### Crystals with the Heusler structure, calculated formation energy, density and elastic constant C11

Values of formation energy, density and elastic constant C11 for 7 crystals with the Heusler structure follow. They were calculated with HSE06 in the unnamed plane-wave code. The mean atomic mass is not calculated but follows from the formula.

\begin{tabular}{lrrrr}
\hline
crystal & formation energy (eV/atom) & density (g/cm³) & C11 (GPa) & mean atomic mass (u) \\
\hline
V2CrFe & 0.2825 & 7.5 & 550.39 & 52 \\
V2FeMo & 0.1381 & 8.3 & 494.72 & 63 \\
V2FeW & 0.2187 & 11.0 & 485.41 & 85 \\
FeCo2Ge & -0.3658 & 8.7 & 292.38 & 62 \\
Al2NiPt & -0.9363 & 9.7 & 209.97 & 77 \\
Al2NiCu & -0.4870 & 5.9 & 190.38 & 44 \\
Al2NiRh & -0.9632 & 7.1 & 165.16 & 54 \\
\hline
\end{tabular}

Formation energy and elastic constant C11 tend to rise together. Compared with V2FeMo, V2FeW has the higher formation energy (0.2187 eV/atom against 0.1381 eV/atom), yet its elastic constant C11 of 485.41 GPa is lower than the 494.72 GPa of V2FeMo. At 550.39 GPa, the elastic constant C11 of V2CrFe is the highest elastic constant C11 in the table. At 165.16 GPa, that of Al2NiRh is the lowest elastic constant C11. The mean elastic constant C11 is 510.17 GPa among the 3 crystals that contain vanadium and 214.47 GPa among the others.